Listed are 8 films that contain cadmium with their ionisation energy, minimum direct gap and mean nearest-neighbour distance, as calculated with PBEsol in Quantum ESPRESSO.

```json
[
  {"crystal": "Cd3Hg2Te5(100)", "crystal structure": "I-4m2", "film": "6.9 Å", "ionisation energy (eV)": 5.047, "minimum direct gap (eV)": 1.031, "mean nearest-neighbour distance (Å)": 2.78},
  {"crystal": "Zn4CdSeS4(11-20)", "crystal structure": "R3m", "film": "7.8 Å", "ionisation energy (eV)": 5.955, "minimum direct gap (eV)": 2.079, "mean nearest-neighbour distance (Å)": 2.31},
  {"crystal": "CaCdF4(100)", "crystal structure": "C2/m", "film": "6.2 Å", "ionisation energy (eV)": 8.049, "minimum direct gap (eV)": 4.398, "mean nearest-neighbour distance (Å)": 2.32},
  {"crystal": "CdAg2SiTe4(100)", "crystal structure": "I-42m", "film": "12.5 Å", "ionisation energy (eV)": 5.420, "minimum direct gap (eV)": 0.876, "mean nearest-neighbour distance (Å)": 2.61},
  {"crystal": "Cd2P3I(001)", "crystal structure": "C2/c", "film": "7.4 Å", "ionisation energy (eV)": 4.797, "minimum direct gap (eV)": 0.361, "mean nearest-neighbour distance (Å)": 2.46},
  {"crystal": "Zn3CdHgSe5(100)", "crystal structure": "Imm2", "film": "6.2 Å", "ionisation energy (eV)": 5.326, "minimum direct gap (eV)": 1.200, "mean nearest-neighbour distance (Å)": 2.46},
  {"crystal": "ZnCd4Se2S3(100)", "crystal structure": "Imm2", "film": "8.2 Å", "ionisation energy (eV)": 5.899, "minimum direct gap (eV)": 1.635, "mean nearest-neighbour distance (Å)": 2.43},
  {"crystal": "Zn2CdO3(110)", "crystal structure": "I4/mmm", "film": "9.0 Å", "ionisation energy (eV)": 4.969, "minimum direct gap (eV)": 0.944, "mean nearest-neighbour distance (Å)": 2.12}
]
```

In most cases the ionisation energy is higher where the minimum direct gap is larger. The tendency does not hold for Cd3Hg2Te5(100) and CdAg2SiTe4(100): the minimum direct gap of Cd3Hg2Te5(100) is larger (1.031 eV against 0.876 eV), while its ionisation energy is lower (5.047 eV against 5.420 eV).